This entry records effective electron mass, volume per atom and band gap of 8 crystals of space group R3m. The values were calculated with GFN1-xTB, using tblite 0.8.0. Mean atomic masses were taken from the formulas and were not a result of the calculations.

| crystal | mean atomic mass (u) | electron mass (mₑ) | volume per atom (Å³) | band gap (eV) |
|---|---|---|---|---|
| Si4GeSnN8 | 29.70 | 0.5 | 9.5 | 2.8 |
| Si2Ge2PbC5 | 46.87 | 0.6 | 12.8 | 1.7 |
| B5As2P3 | 29.68 | 0.4 | 12.4 | 1.7 |
| HfSi4PbN8 | 43.58 | 0.5 | 10.5 | 1.6 |
| HfSi2N4 | 41.53 | 2.8 | 10.1 | 1.4 |
| ZrSi4C5 | 26.36 | 2.2 | 12.4 | 0.9 |
| B8AsP3N4 | 19.40 | 0.6 | 9.2 | 0.9 |
| B5P3N2 | 17.50 | 0.6 | 9.6 | 0.8 |

Of the crystals listed, Si4GeSnN8 had the largest band gap, 2.8 eV, and B5P3N2 the smallest band gap, 0.8 eV. In most pairs of crystals, the one with the larger band gap also had the higher mean atomic mass. Against this tendency, Si4GeSnN8 had a larger band gap than HfSi4PbN8 (2.8 eV and 1.6 eV) but a lower mean atomic mass (29.70 u and 43.58 u).